Crystals that contain palladium: volume per atom, density and density of states near the Fermi level

So what we're looking at is volume per atom, density and density of states near the Fermi level for 9 crystals that contain palladium, all calculated with LDA in GPAW 26.7.0.

```
crystal            volume per atom (Å³)  density (g/cm³)  DOS within 0.2 eV of the Fermi level (states/eV per atom)
LiAl2Pd (Heusler)                  13.5            5.151                                                       0.22
LaGa3Pd (I-4m2)                    18.7            8.065                                                       0.41
PdSe (NiAs type)                   17.5            8.816                                                       0.47
Cu3PdAs2 (P-4m2)                   14.0            8.863                                                       0.34
MnAlPd2 (Heusler)                  13.7            8.918                                                       0.50
MnInPd2 (Heusler)                  15.1           10.500                                                       0.49
Zn2PdRu (Pmm2)                     13.3           10.595                                                       0.71
Pd3Te (Fm-3m)                      15.9           11.677                                                       0.43
PdPb2 (I4/mmm)                     22.7           12.676                                                       0.58
```

A crystal with a higher density here usually also has a higher density of states near the Fermi level, though it isn't a strict rule. If you compare Pd3Te with MnAlPd2, it goes against the trend. Pd3Te has the higher density (11.677 g/cm³ against 8.918 g/cm³), and still its density of states near the Fermi level (0.43 states/eV per atom) is lower than that of MnAlPd2 (0.50 states/eV per atom). Among these crystals, PdPb2 has the highest density, 12.676 g/cm³, while LiAl2Pd has the lowest, 5.151 g/cm³. So two crystals can match in density and still differ in density of states near the Fermi level: MnInPd2 and Zn2PdRu have 10.500 g/cm³ and 10.595 g/cm³, but 0.49 states/eV per atom and 0.71 states/eV per atom.